Calculated minimum direct gaps of crystals of space group R3

Calculated minimum direct gaps for 17 crystals of space group R3 are given in the table. The calculations used PBEsol0 as implemented in VASP 6.6.1. The crystal structures had been relaxed with PBE before these calculations. The mean atomic mass follows from the formula alone and was not calculated.

| crystal | mean atomic mass (u) | minimum direct gap (eV) |
|---|---|---|
| Li2TaNbS6 | 48.0 | 2.16 |
| LaSc2AlO6 | 35.2 | 6.59 |
| ScAl2BiO6 | 40.4 | 4.87 |
| Li2TaNbO6 | 38.4 | 5.70 |
| Mg2SiGeO6 | 24.5 | 7.04 |
| Li2TaNbSe6 | 76.2 | 1.45 |
| Mg2ZrSiO6 | 26.4 | 7.08 |
| LaAl2BiO6 | 49.8 | 5.15 |
| Mg2TiSiO6 | 22.1 | 5.89 |
| Li2WSnO6 | 41.2 | 4.89 |
| Mg2TiGeO6 | 26.5 | 5.62 |
| Si5SnC6 | 27.6 | 4.20 |
| Mg2HfSiO6 | 35.1 | 7.29 |
| Li2ZrWO6 | 38.5 | 5.17 |
| Li2TiWO6 | 34.2 | 5.01 |
| Sc2AlBiO6 | 42.2 | 4.36 |
| Mg2SiSnO6 | 29.1 | 5.82 |

At the upper end of the minimum direct gap values is Mg2HfSiO6 with 7.29 eV. At the lower end is Li2TaNbSe6 with 1.45 eV. Crystals with a larger minimum direct gap tend to have a lower mean atomic mass, although the trend is not strict. Compare Li2ZrWO6 with Si5SnC6. The minimum direct gap is 5.17 eV for Li2ZrWO6 and 4.20 eV for Si5SnC6, so it is larger for Li2ZrWO6, yet the mean atomic mass of Li2ZrWO6, 38.5 u, is higher than the 27.6 u of Si5SnC6. Along Mg2TiSiO6 5.89 eV, Mg2ZrSiO6 7.08 eV, Mg2HfSiO6 7.29 eV, where a single element moves down its group, each step gives a larger minimum direct gap. For the 14 crystals that contain oxygen, the minimum direct gap averages 5.75 eV. The remaining crystals average 2.60 eV.